Calculated minimum direct gaps of crystals of three elements

In the table, 9 crystals of three elements are given with their minimum direct gaps, which were obtained from PBE calculations in GPAW with local orbitals. The calculations were done on structures that had previously been relaxed with r2SCAN. Mean atomic masses are taken from the formulas and are not results of the calculations.

```
crystal   structure  mean atomic mass (u)  minimum direct gap (eV)
Si2CO6         C222                 18.24                     6.40
TiSi2O6        C222                 22.23                     4.10
Si2SnO6        C222                 30.10                     3.38
KNbO3           R3m                 36.00                     3.03
NaIO4        I4_1/a                 35.65                     2.34
Na2HgI4         I-4                107.74                     2.28
MgZn2Se3       Imm2                 65.33                     1.68
Ba2PCl         R-3m                 85.27                     1.23
AlGa5As6         Cm                 68.76                     0.66
```

Among the listed crystals, the minimum direct gap is largest for Si2CO6, at 6.40 eV, and smallest for AlGa5As6, at 0.66 eV. In general, the mean atomic mass is lower where the minimum direct gap is larger. An exception is found for Na2HgI4 and AlGa5As6: the minimum direct gap of Na2HgI4 is larger (2.28 eV against 0.66 eV), yet its mean atomic mass is higher (107.74 u against 68.76 u).